Below, 15 films that contain tellurium are listed together with their band gap and electron affinity. All values were obtained from calculations with WC in GPAW. Before the present calculations, all structures had been relaxed using PBEsol.

```
crystal	crystal structure	film	band gap (eV)	electron affinity (eV)
Ga10Hg5Te4Se6(010)	–	9 Å, Te at the surface	0.5	4.2
SnPbTe2(11-20)	R-3m	9.0 Å	0.7	3.8
Mg3HgTe2S2(11-20)	P3m1	4.3 Å	2.8	3.2
Mg3Te2S(11-20)	P-3m1	10.0 Å	0.4	4.3
Ge3TeSeS(11-20)	P3m1	7.9 Å	0.8	4.0
Sb4Te5Se(010)	C2/m	4.2 Å	1.1	3.7
HgCdTe2(11-20)	R3m	6.9 Å	1.1	3.9
Sb4Te3Se3(010)	C2/m	4.1 Å	1.3	3.3
Mg2ZnHg2Te5(010)	Cm	6.8 Å	1.5	3.7
TeO2(101)	P4_12_12	8.1 Å	2.2	3.5
Hg2TeSe(110)	–	9 Å, Te at the surface	0.5	4.3
CdTe(10-10)	wurtzite	15.8 Å	1.1	4.1
Zn2TeS(11-20)	R3m	4.0 Å	2.9	2.8
MgZnTe2(11-20)	P3m1	8.8 Å	2.3	3.4
InTe(110)	C2/m	12.4 Å	0.2	4.8
```

- In most cases, the electron affinity is smaller where the band gap is larger.
- One departure is seen for CdTe(10-10), whose band gap of 1.1 eV is larger than the 0.7 eV of SnPbTe2(11-20), while its electron affinity of 4.1 eV is larger than the 3.8 eV of SnPbTe2(11-20).
- The electron affinity ranges from 2.8 eV for Zn2TeS(11-20) to 4.8 eV for InTe(110).